Minimum optical phonon frequency and mean nearest-neighbour distance for a set of crystals of space group Cm that contain selenium: calculated values

The table below lists the minimum optical phonon frequency and mean nearest-neighbour distance of 13 crystals of space group Cm that contain selenium, calculated with r2SCAN in the unnamed code.

```
crystal      min. optical phonon at Γ (cm⁻¹)  mean nearest-neighbour distance (Å)
BeCu2SiSeS3                            101.7                                 2.19
MgCu2SiSe3S                             65.3                                 2.28
Zn3CdSeS3                               51.8                                 2.37
Zn2HgSeS2                               36.7                                 2.39
CaCu2SnSe3S                             44.1                                 2.43
ZnInCuSe3                               53.3                                 2.45
ZnAg2SnSe3S                             34.5                                 2.45
Mg2HgSeS2                               40.0                                 2.49
ZnHgSe2                                 16.9                                 2.51
Cd2HgSeS2                               29.0                                 2.56
ZnCd3HgSe5                              22.4                                 2.58
Tl3AsSe2S                               18.3                                 2.65
HgCdSe2                                 19.2                                 2.66
```

Of the crystals in the table, HgCdSe2 has the largest mean nearest-neighbour distance at 2.66 Å, and BeCu2SiSeS3 the smallest at 2.19 Å. A larger mean nearest-neighbour distance mostly goes together with a lower minimum optical phonon frequency in this table. One departure from the trend concerns ZnInCuSe3 and Zn2HgSeS2. With a mean nearest-neighbour distance of 2.45 Å, ZnInCuSe3 lies above Zn2HgSeS2 at 2.39 Å, but its minimum optical phonon frequency, 53.3 cm⁻¹, is higher than that of Zn2HgSeS2, 36.7 cm⁻¹.